### Table of densities of states near the Fermi level for crystals that contain antimony

What follows is a table of densities of states near the Fermi level for 18 crystals that contain antimony, computed with SIESTA at the PBEsol level. The geometries come from an earlier relaxation with PBE and were kept as they were for the present calculations. No calculation is needed for the mean atomic mass, which is obtained from the composition given by the formula.

| crystal | mean atomic mass (u) | DOS within 0.2 eV of the Fermi level (states/eV per atom) |
|---|---|---|
| InCuAuSb (P3m1) | 124.3 | 0.3 |
| ZnGaHgSb2 (P2/m) | 115.8 | 0.4 |
| BaMnSb2 (I4/mmm) | 108.9 | 0.7 |
| GaSb (I-4m2) | 95.7 | 0.4 |
| Ni3Sn2Sb2 (C2/m) | 93.9 | 0.5 |
| InNi2Sb (P2_1) | 88.5 | 0.5 |
| AlGa3Sb3As (P3m1) | 84.5 | 0.0 |
| ZnSiSb2 (R3m) | 84.2 | 0.2 |
| CaZn2Sb2 (P-3m1) | 82.9 | 0.0 |
| V6BiSb (P-6m2) | 79.5 | 0.9 |
| MgCoAgSb (Pmn2_1) | 78.2 | 0.6 |
| Mn2Sb (P-62m) | 77.2 | 1.0 |
| Ni3Sb (Fm-3m) | 74.5 | 0.7 |
| AlB4Sb5 (R3m) | 67.9 | 0.1 |
| Mn2AlSb (P2_1) | 64.7 | 0.5 |
| Sr2TaSbO6 (P4/mmm) | 57.4 | 0.1 |
| V6AlSb (Pm-3) | 56.8 | 1.5 |
| Mn2SbAsO6 (R3m) | 40.3 | 0.1 |

In this table, the density of states near the Fermi level and the mean atomic mass show no clear relation to each other.